### Computed elastic constant C11, elastic constant C44 and mean nearest-neighbour distance of crystals of space group R-3m that contain silicon

This table lists the elastic constant C11, elastic constant C44 and mean nearest-neighbour distance of 17 crystals of space group R-3m that contain silicon, as calculated with MACE-MPA-0 in MACE.

| crystal | C11 (GPa) | C44 (GPa) | mean nearest-neighbour distance (Å) |
|---|---|---|---|
| NbSiO4 | 214 | 224.13 | 1.96 |
| TiSi5N8 | 596 | 203.86 | 1.84 |
| HfSi5N8 | 565 | 191.36 | 1.85 |
| Zr2HfSiO8 | 312 | 180.46 | 2.07 |
| ZrSi5N8 | 524 | 171.81 | 1.86 |
| Si5CN8 | 624 | 137.78 | 1.81 |
| HfTaSi2 | 206 | 115.77 | 2.59 |
| TiRuSi4 | 124 | 91.67 | 2.46 |
| VNiSi4 | 177 | 86.82 | 2.36 |
| ZrNiSi4 | 163 | 77.88 | 2.40 |
| FeRuSi4 | 170 | 65.22 | 2.35 |
| Fe2Co4SiSb | 338 | 56.94 | 2.37 |
| Ni3PtSi8 | 190 | 36.25 | 2.36 |
| CoRuSi4 | 198 | 30.07 | 2.33 |
| CoPdPt2Si8 | 164 | 22.03 | 2.43 |
| Si3C | 164 | 21.93 | 1.90 |
| SiSn | 66 | 18.72 | 2.55 |

With 2.59 Å, HfTaSi2 has the largest mean nearest-neighbour distance listed, while Si5CN8 has the smallest at 1.81 Å. The table shows a tendency for a higher elastic constant C11 to go along with a smaller mean nearest-neighbour distance. One exception is Fe2Co4SiSb: its elastic constant C11 is higher than that of Si3C (338 GPa against 164 GPa), yet its mean nearest-neighbour distance is larger (2.37 Å against 1.90 Å). Similarly, the elastic constant C11 of HfTaSi2 (206 GPa) is higher than that of ZrNiSi4 (163 GPa), and yet the mean nearest-neighbour distance of HfTaSi2, 2.59 Å, is larger than the 2.40 Å of ZrNiSi4. Mean nearest-neighbour distance follows no single direction along TiSi5N8 1.84 Å, ZrSi5N8 1.86 Å, HfSi5N8 1.85 Å, where one element moves down its group. A similar elastic constant C11 does not imply a similar mean nearest-neighbour distance: ZrNiSi4 and Si3C have 163 GPa and 164 GPa, but 2.40 Å and 1.90 Å.